The table lists the Poisson's ratio and band gap of 8 crystals that contain oxygen. All values were calculated with BEEF-vdW in VASP.

| crystal | Poisson's ratio | band gap (eV) |
|---|---|---|
| RuSiO4 (Cmmm) | 0.28 | 0.00 |
| YGaO3 (cubic perovskite) | 0.27 | 2.81 |
| Sr2PbO4 (I4/mmm) | 0.27 | 1.18 |
| SiO2 (I-42d) | 0.10 | 5.75 |
| SnO2 (I-42d) | 0.34 | 2.21 |
| Y3ScO (Pm-3m) | 0.34 | 0.00 |
| BiO2 (I4_1/amd) | 0.42 | 0.00 |
| Sr2NbAlO6 (Fm-3m) | 0.24 | 3.03 |

The Poisson's ratio ranges from 0.10 for SiO2 to 0.42 for BiO2. Crystals with a higher Poisson's ratio mostly have a smaller band gap. An exception is SnO2. Its Poisson's ratio of 0.34 is higher than the 0.28 of RuSiO4. Its band gap of 2.21 eV is larger than the 0.00 eV of RuSiO4.